### Results for point defects in crystals that contain oxygen: outward shift of the neighbours and maximum shift of a host atom

Using MACE with MACE-MPA-0, we computed outward shift of the neighbours and maximum shift of a host atom for 20 point defects in crystals that contain oxygen. The values follow.

| crystal | crystal structure | defect | mean outward shift of neighbours (Å) | max. shift of a host atom (Å) |
|---|---|---|---|---|
| GeNi2O4 | spinel | O vacancy, cell of 27 atoms | -0.19 | 0.19 |
| MgZn2O3 | Cmc2_1 | O vacancy (next to 3 Mg and 1 Zn), cell of 23 atoms | -0.10 | 0.34 |
| MgZnRh4O8 | F-43m | O vacancy (next to 3 Rh and 1 Zn), cell of 27 atoms | -0.07 | 0.22 |
| Ba2ScTaO6 | P4/mmm | Sc-on-Ba antisite, cell of 30 atoms | -0.06 | 0.35 |
| ScAl3O6 | Cm | O vacancy (next to 2 Al and 1 Sc), cell of 29 atoms | -0.05 | 0.44 |
| Mg5Zn2O7 | C2/m | O vacancy (next to 4 Mg and 2 Zn), cell of 55 atoms | -0.03 | 0.44 |
| Li2NbSbO6 | R3 | Nb-on-Sb antisite, cell of 40 atoms | 0.01 | 0.10 |
| ZrO2 | P4_2/nmc | O vacancy, cell of 23 atoms | 0.03 | 0.10 |
| LaAgO2 | P6_3/mmc | La-on-Ag antisite, cell of 32 atoms | 0.05 | 0.15 |
| TaInSi2O8 | I-4m2 | Si vacancy (site 2 of 2), cell of 35 atoms | 0.06 | 0.19 |
| MgIn2O4 | spinel | O vacancy, cell of 27 atoms | 0.07 | 0.51 |
| HfSnO4 | Cmmm | O vacancy (next to 1 Hf and 2 Sn), +1.6% biaxial strain in the (100) plane, cell of 23 atoms | 0.07 | 0.23 |
| SiGeO4 | P-42_1m | Si vacancy, cell of 23 atoms | 0.10 | 0.15 |
| Ba2ZrTiO6 | Fm-3m | Ti vacancy, cell of 39 atoms | 0.10 | 0.10 |
| CrFeO3 | R-3 | Cr vacancy, cell of 39 atoms | 0.16 | 0.20 |
| Mg2Zn2CdO5 | R3m | Cd-on-Zn antisite (site 2 of 2), cell of 30 atoms | 0.18 | 0.20 |
| BiFeO3 | R3c | Bi vacancy, cell of 29 atoms | 0.20 | 0.39 |
| Y2O3 | C2/m | Y vacancy (site 2 of 3), cell of 29 atoms | 0.21 | 0.44 |
| Mg2BiSb3O12 | Cmm2 | O vacancy (site 2 of 6), cell of 35 atoms | 0.21 | 0.28 |
| BiVO4 | I4_1/a | O vacancy, cell of 23 atoms | 0.85 | 0.86 |

Crystals that contain bismuth (3 in all) average 0.51 Å in maximum shift of a host atom, against 0.26 Å for the remaining ones. The outward shift of the neighbours and the maximum shift of a host atom show no clear relation in this table.